This table gives calculated maximum atomic spin moment and change in volume per atom for 11 point defects in crystals that contain oxygen. All values come from LDA calculations that we run in Quantum ESPRESSO.

\begin{tabular}{lrrrr}
\hline
crystal & crystal structure & defect & max. spin moment of an atom (μB) & change in volume (\%) \\
\hline
InCuO2 & P6\_3/mmc & 6.25\% N & 0.17 & 0.3 \\
TiO2 & Cmmm & V-doped, +3\% biaxial strain in the (110) plane, cell of 24 atoms & 0.63 & -0.5 \\
ZrO2 & P4\_2/nmc & Bi-doped, cell of 24 atoms & 0.12 & 3.1 \\
MgZnO2 & R3m & Ag-doped, cell of 32 atoms & 0.29 & 1.8 \\
LaAlO3 & R-3c & 16.7\% N & 0.53 & 1.5 \\
NbAlO4 & Cmmm & As-doped, cell of 24 atoms & 0.25 & 6.6 \\
HfTi3O8 & P2/m & 12.5\% N & 0.52 & 1.6 \\
LaCrO3 & Pnma & 4.17\% N & 2.15 & -0.3 \\
NbCrO4 & I-4m2 & 25\% N & 1.53 & -0.5 \\
SnO2 & rutile & 12.5\% N, +3\% biaxial strain in the (001) plane & 0.68 & 0.9 \\
In2Si2O7 & C2/m & 4.76\% N & 0.45 & 0.6 \\
\hline
\end{tabular}

The largest maximum atomic spin moment we find is that of LaCrO3 with 4.17% N, 2.15 μB, and the smallest maximum atomic spin moment is that of Bi-doped ZrO2, 0.12 μB. Crystals with a larger change in volume per atom tend to have a smaller maximum atomic spin moment. Compared with InCuO2 with 6.25% N, HfTi3O8 with 12.5% N goes against the trend. It has a larger change in volume per atom, 1.6 % instead of 0.3 %, and still its maximum atomic spin moment of 0.52 μB is larger than the 0.17 μB of InCuO2 with 6.25% N. We find a further exception in LaAlO3 with 16.7% N and In2Si2O7 with 4.76% N. Although LaAlO3 with 16.7% N has the larger change in volume per atom (1.5 % for LaAlO3 with 16.7% N, 0.6 % for In2Si2O7 with 4.76% N), its maximum atomic spin moment of 0.53 μB is larger than the 0.45 μB of In2Si2O7 with 4.76% N.